## Screening magnesium-doped crystals that contain nitrogen by change in volume per atom and distance to the site's neighbours

The change in volume per atom and distance to the site's neighbours shown below for 7 magnesium-doped crystals that contain nitrogen were calculated with PET-OMat-S+D3(BJ), with every run done in UPET.

| crystal | crystal structure | defect | change in volume (%) | mean distance to neighbours (Å) |
|---|---|---|---|---|
| YAlN2 | R-3m | Mg-doped, cell of 28 atoms | −2.3 | 2.279 |
| ScAlN2 | Cm | Mg-doped, cell of 24 atoms | −0.8 | 2.062 |
| ScAl2GaN4 | Pm | Mg-doped, +3% biaxial strain in the (010) plane, cell of 32 atoms | −0.3 | 2.079 |
| ZnGeN2 | R-3m | Mg-doped, cell of 28 atoms | −0.2 | 2.211 |
| GaAl3N4 | Pm-3m | Mg-doped, cell of 32 atoms | 1.2 | 2.087 |
| AlN | P6_3/mmc | Mg-doped, cell of 32 atoms | 1.4 | 2.058 |
| Si3N4 | P31c | Mg-doped, cell of 28 atoms | 3.2 | 1.970 |

At the two ends of the distance to the site's neighbours range stand Mg-doped YAlN2, at the top with 2.279 Å, and Mg-doped Si3N4, at the bottom with 1.970 Å. Sorting the table by distance to the site's neighbours shows the change in volume per atom mostly decreasing as the distance to the site's neighbours increases. The trend has exceptions. Mg-doped ZnGeN2 has a larger distance to the site's neighbours than Mg-doped ScAlN2 (2.211 Å against 2.062 Å), yet its change in volume per atom, −0.2 %, is larger than that of Mg-doped ScAlN2, −0.8 %.